Crystals that contain sulfur: minimum optical phonon frequency, refractive index and static permittivity

We ran r2SCAN+D3(BJ)-ATM calculations in the unnamed plane-wave code on 14 crystals that contain sulfur, and the table shows the resulting minimum optical phonon frequency, refractive index and static permittivity.

```
crystal    structure  min. optical phonon at Γ (cm⁻¹)  long-wavelength refractive index  static relative permittivity
SiSeS           P3m1                           181.76                              2.67                         11.91
HfS2       CdI2 type                           157.41                              2.72                         25.23
AlGaCu2S4      I-42m                            92.62                              2.56                          8.77
MgS         wurtzite                            91.54                              1.94                          6.25
Ga2S3             Cc                            73.80                              2.35                          9.35
Zn3CdS4        P-43m                            70.53                              2.34                          8.65
MgS           P6_3mc                            64.61                              1.94                          6.20
K2S3          Cmc2_1                            63.28                              1.96                          6.63
MgZn3S4         P3m1                            51.94                              2.23                          7.87
CdS         wurtzite                            41.05                              2.32                          8.76
MoS2        P6_3/mmc                            29.12                              3.41                         11.73
WMoS4          P-6m2                            26.52                              3.33                         11.16
AlCuS2      P6_3/mmc                            22.99                              2.51                          9.19
AlS           P6_3mc                            16.45                              2.31                          7.12
```

Of all the crystals in the table, HfS2 has the highest static permittivity at 25.23, while MgS (P6_3mc) has the lowest at 6.20. There is a general tendency for the static permittivity to be higher in crystals whose refractive index is higher, with some exceptions. AlGaCu2S4 and Ga2S3 break the pattern: AlGaCu2S4 has the higher refractive index of the two (2.56 versus 2.35), and still its static permittivity (8.77) is lower than that of Ga2S3 (9.35). SiSeS and HfS2 match closely in refractive index (2.67 versus 2.72) but are well apart in static permittivity, where SiSeS has 11.91 and HfS2 has 25.23.